Using PBE in VASP, we calculated the formation energy and lattice parameter a of 9 crystals of space group P6_222 that contain boron, and the results are listed below. Unlike the other columns, the mean atomic mass comes straight from the formula rather than from the calculations.

| crystal | formation energy (eV/atom) | mean atomic mass (u) | a (Å) |
|---|---|---|---|
| TmCr2B | 0.08 | 70.9 | 5.48 |
| LaCo2B | −0.20 | 66.9 | 5.60 |
| LaAl2B | −0.17 | 50.9 | 5.61 |
| LaMg2B | 0.23 | 49.6 | 6.07 |
| LaZn2B | 0.00 | 70.1 | 5.45 |
| LaPt2B | −0.93 | 135.0 | 5.56 |
| YFe2B | −0.16 | 52.9 | 5.31 |
| MgMnB | −0.02 | 30.0 | 5.20 |
| LuCo2B | −0.38 | 75.9 | 5.06 |

The table spans lattice parameter a values from 5.06 Å for LuCo2B up to 6.07 Å for LaMg2B. No clear pattern connects lattice parameter a with mean atomic mass across the table.